### A table of Debye temperature, elastic constant C12 and elastic constant C11 for crystals that contain oxygen

Calculations with PBEsol in VASP 6.6.1 supply the Debye temperature, elastic constant C12 and elastic constant C11 of 9 crystals that contain oxygen, which the following table sets side by side. The mean atomic mass does not come from the calculations. It follows directly from the chemical formula. Such calculations cannot tell whether all of these crystals can be made. A few of them exist only on paper.

| crystal | mean atomic mass (u) | elastic Debye temperature (K) | C12 (GPa) | C11 (GPa) |
|---|---|---|---|---|
| Cs2CdS2O6 (R-3m) | 49 | 258 | 43.6 | 95.68 |
| Ba2ZnWO6 (Fm-3m) | 62 | 400 | 116.1 | 197.68 |
| SrHfAl2O6 (P4/mmm) | 42 | 690 | 141.5 | 377.35 |
| BaTaNO2 (P4/mmm) | 73 | 534 | 106.4 | 391.66 |
| NiO (P4_2/mmc) | 37 | 468 | 104.1 | 301.92 |
| ScAsO4 (I-4) | 31 | 215 | -6.1 | 26.97 |
| KLiTa2O6 (R3) | 50 | 294 | 91.2 | 187.88 |
| Ba2ZrO4 (I4/mmm) | 61 | 403 | 56.6 | 231.11 |
| SrCaNb2O6 (P4/mmm) | 41 | 545 | 87.4 | 394.79 |

Crystals with a higher Debye temperature mostly have a higher elastic constant C12 as well. Compare SrCaNb2O6 with Ba2ZnWO6. The Debye temperature is higher for SrCaNb2O6, 545 K against 400 K, and still the elastic constant C12 of SrCaNb2O6 is lower: 87.4 GPa against 116.1 GPa. SrHfAl2O6 has the highest elastic constant C12 in the table, 141.5 GPa, while ScAsO4 has the lowest, -6.1 GPa.